I calculated the minimum optical phonon frequency and Debye temperature of 17 crystals that contain titanium with PBEsol in VASP, and the table below lists the results.

| crystal | structure | min. optical phonon at Γ (cm⁻¹) | elastic Debye temperature (K) |
|---|---|---|---|
| NaTiAs | P4/nmm | 125 | 272 |
| TiPdSi2 | Pmmm | 89 | 276 |
| Ti3Ni2 | P-3m1 | 149 | 323 |
| TiTaAlRu | P4mm | 128 | 355 |
| TiCu4Ir | F-43m | 86 | 371 |
| TiAlCu | P3m1 | 88 | 405 |
| Ti3Al2W | P4/mmm | 144 | 417 |
| Ti2AlGa | Cmmm | 126 | 502 |
| SrTi2PbO6 | Fm-3m | -116 | 576 |
| TiWO4 | Pmn2_1 | 111 | 585 |
| Hf2TiC3 | Immm | 161 | 609 |
| TiNb2Si2 | P4/mbm | 137 | 609 |
| Sr2ZrTiO6 | Fm-3m | -143 | 615 |
| Ti3AlN2 | P6_3/mmc | 84 | 775 |
| ZrTi2C3 | I4/mmm | 207 | 827 |
| Li2TiO3 | Immm | -179 | 841 |
| LiTiO2 | I4_1/amd | 224 | 913 |

In this set the minimum optical phonon frequency does not follow the Debye temperature in any clear way. Averaged over the 5 crystals that contain oxygen, the minimum optical phonon frequency is -21 cm⁻¹. For the rest it is 127 cm⁻¹.

A negative value in this table of phonon frequencies stands for an imaginary frequency. I take that to mean the structure is not stable in this form.